# Table of electron affinity, ionisation energy and minimum direct gap for films that contain yttrium

The table lists the electron affinity, ionisation energy and minimum direct gap of 17 films that contain yttrium, which we calculate with PBEsol in Quantum ESPRESSO.

```
crystal                crystal structure                    film  electron affinity (eV)  ionisation energy (eV)  minimum direct gap (eV)
KYF4(11-20)                         R-3m                   4.0 Å                     1.2                    7.86                      6.7
La3YO6(11-20)                       P3m1                   5.8 Å                     1.3                    3.81                      2.6
LaY3O6(010)                           Cm                   7.3 Å                     1.4                    4.07                      2.8
LiYO2(010)                        P2_1/c                  12.2 Å                     1.5                    4.57                      3.0
Y2O3(100)                           C2/m                   4.5 Å                     1.9                    5.09                      3.2
Y2ScAlN4(010)                       C2/m                   8.1 Å                     2.5                    3.09                      0.6
Y2Sc2InN5(110)                      I4mm                   9.4 Å                     2.6                    3.47                      0.9
Y2SeC(11-20)                           –  7 Å, Se at the surface                     2.6                    3.36                      0.9
Ba2YNbO6(110)                          –   9 Å, O at the surface                     3.0                    5.35                      2.4
Y4TeSeC2(11-20)                        –  7 Å, Te at the surface                     3.0                    3.66                      0.8
YTlBr4(010)                         Cmmm                   5.2 Å                     3.2                    6.46                      3.3
YSc2In3N6(100)                         –  10 Å, Y at the surface                     3.2                    3.51                      0.3
Y2Sc4Ga3N9(10-10)                      –   8 Å, Y at the surface                     3.3                    4.29                      1.0
YTaO4(010)                          P2/c                  10.8 Å                     3.5                    7.62                      4.2
YVO4(100)                       I4_1/amd                   3.6 Å                     3.7                    7.06                      3.5
YIn2Cu3O6(010)                      C2/m                   5.1 Å                     3.9                    4.79                      1.0
Y6Sc3Al3Se4O14(11-20)                  –  8 Å, Se at the surface                     4.2                    6.74                      2.6
```

- As a tendency, the table pairs a larger minimum direct gap with a higher ionisation energy.
- La3YO6(11-20) and YIn2Cu3O6(010) go against this tendency: La3YO6(11-20) has the larger minimum direct gap (2.6 eV against 1.0 eV), yet its ionisation energy is lower, 3.81 eV against 4.79 eV.
- The minimum direct gap is largest for KYF4(11-20), at 6.7 eV, and smallest for YSc2In3N6(100), at 0.3 eV.
- Averaged over the 4 crystals that contain nitrogen, the minimum direct gap is 0.7 eV, against 2.8 eV for the remaining crystals.